This table gives the surface energy and band gap of 15 films with (11-20) faces. The values come from PBEsol calculations run in GPAW 26.7.0.

```
crystal	crystal structure	film	surface energy (J/m²)	band gap (eV)
HfTeO(11-20)	P3m1	5.3 Å	0.7	1.06
Hg2AsI(11-20)	R3m	9.0 Å	0.1	1.36
MoP(11-20)	WC type	4.8 Å	2.6	0.00
KYF4(11-20)	R-3m	4.0 Å	0.3	6.68
Si3C(11-20)	R3m	8.5 Å	1.0	0.00
In3SbAsP(11-20)	P3m1	4.3 Å	0.4	1.43
Zn3Te2Se(11-20)	P3m1	4.2 Å	0.3	2.40
ZrHfCN(11-20)	R3m	9.7 Å	3.4	0.00
InCuSeS(11-20)	P3m1	6.0 Å	0.4	0.55
CoRh(11-20)	WC type	6.5 Å	2.7	0.00
ZrMoN2(11-20)	P-6m2	8.8 Å	2.3	0.00
In2BAs3(11-20)	P3m1	6.0 Å	0.2	0.34
GaAlAs2(11-20)	P3m1	16.0 Å	0.7	1.06
Zn3TeSeS(11-20)	P3m1	4.0 Å	0.3	2.56
YInTeSe(11-20)	R3m	6.3 Å	0.6	1.13
```

- Crystals with a larger band gap mostly have a lower surface energy. This is a tendency, and exceptions occur.
- In3SbAsP(11-20) and In2BAs3(11-20) go against this tendency. In3SbAsP(11-20) has the larger band gap of the two (1.43 eV against 0.34 eV). Yet its surface energy is higher (0.4 J/m² against 0.2 J/m²).
- Likewise, KYF4(11-20) runs against the tendency when compared with Hg2AsI(11-20). Its band gap of 6.68 eV is larger than the 1.36 eV of Hg2AsI(11-20). Its surface energy of 0.3 J/m² is higher than the 0.1 J/m² of Hg2AsI(11-20).